Listed below are the work function and density of states near the Fermi level of 7 films with (110) faces. The values were calculated with PySCF at the RPBE level. All calculations were carried out on structures previously relaxed with PBEsol.

| crystal | crystal structure | film | work function (eV) | DOS within 0.2 eV of the Fermi level (states/eV per atom) |
|---|---|---|---|---|
| LiPb(110) | – | 10 Å, Pb at the surface | 4.21 | 0.46 |
| Li(110) | – | 10 Å, Li at the surface | 3.48 | 0.49 |
| Sn(110) | I4_1/amd | 12.4 Å | 4.28 | 0.57 |
| W(110) | bcc | 13.4 Å | 4.82 | 0.61 |
| TaNb(110) | CsCl type | 7.0 Å | 4.74 | 1.17 |
| Ta(110) | bcc | 9.3 Å | 4.86 | 1.28 |
| La(110) | fcc | 10.9 Å | 2.66 | 1.39 |

The density of states near the Fermi level and the work function of the listed crystals do not appear to be correlated in any clear way. The upper end of the density of states near the Fermi level range is occupied by La(110) (1.39 states/eV per atom) and the lower end by LiPb(110) (0.46 states/eV per atom).